# On the longitudinal speed of sound, maximum zone-centre phonon frequency without LO shift, elastic constant C33 and elastic constant C44 of crystals of space group P-6

The table lists the longitudinal speed of sound, maximum zone-centre phonon frequency without LO shift, elastic constant C33 and elastic constant C44 of 12 crystals of space group P-6, calculated with PET-OMat-S in UPET.

```
crystal      longitudinal speed of sound (km/s)  max. phonon at Γ, no LO shift (cm⁻¹)  C33 (GPa)  C44 (GPa)
HfTi5O6                                     7.9                                570.47      412.8     163.23
TaVCN                                       6.7                                786.90      607.0     138.01
Mg5Co9P7                                    6.6                                428.97      206.5      72.26
Zr5HfO6                                     6.2                                545.20      317.6     141.70
Ta2WN3                                      6.1                                661.82      621.9     175.18
Mn3Co3AsP2                                  6.0                                392.35      264.0      81.51
Mg5Co9As7                                   5.2                                314.83      166.4      47.45
Hf3Co3Si2Ge                                 5.2                                407.46      276.7     121.09
TiPt6Si2                                    4.1                                327.87      209.6      73.36
Ca3Ag3BiP2                                  4.0                                220.56       98.0      31.63
CaMgGeSe3                                   3.9                                203.70       94.7      11.87
Pt6Si2Ge                                    3.9                                353.10      216.8      63.29
```

Although the longitudinal speed of sound of Ta2WN3 (6.1 km/s) is close to that of Mn3Co3AsP2 (6.0 km/s), their maximum zone-centre phonon frequencies without LO shift differ clearly, at 661.82 cm⁻¹ and 392.35 cm⁻¹. On the whole, a higher longitudinal speed of sound goes with a higher maximum zone-centre phonon frequency without LO shift. Mg5Co9P7 and Ta2WN3 go against this tendency: Mg5Co9P7 has the higher longitudinal speed of sound of the two (6.6 km/s against 6.1 km/s), yet its maximum zone-centre phonon frequency without LO shift, 428.97 cm⁻¹, is lower than that of Ta2WN3, 661.82 cm⁻¹. Averaged over the 3 crystals that contain germanium, the longitudinal speed of sound is 4.3 km/s. Over the remaining crystals it is 5.9 km/s.